Poisson's ratio, elastic constant C13 and bulk modulus of crystals of three elements

The Poisson's ratio, elastic constant C13 and bulk modulus given here for 8 crystals of three elements came from PBEsol calculations run in VASP 6.6.1.

| crystal | Poisson's ratio | C13 (GPa) | bulk modulus (GPa) |
|---|---|---|---|
| Ta2W3C5 (P-6m2) | 0.240 | 169 | 365.78 |
| CdFeO2 (P4/mmm) | 0.381 | 130 | 164.13 |
| Ti3AlCu2 (P4/mmm) | 0.319 | 117 | 132.64 |
| Sc5InN6 (P4/mmm) | 0.212 | 115 | 206.01 |
| YCo2B2 (I4/mmm) | 0.198 | 79 | 152.98 |
| Co2BrN (P-4m2) | 0.401 | 69 | 98.88 |
| ZnCoTe2 (P-3m1) | 0.343 | 69 | 89.59 |
| KRh2P2 (I4/mmm) | 0.239 | 25 | 60.31 |

Where the elastic constant C13 was higher, the bulk modulus was mostly higher too. CdFeO2 and Sc5InN6 did not fit this. The elastic constant C13 of CdFeO2 was higher (130 GPa against 115 GPa), but its bulk modulus, 164.13 GPa, was lower than the 206.01 GPa of Sc5InN6. The mean elastic constant C13 was 72 GPa for the 3 crystals that contain cobalt and 111 GPa for the rest.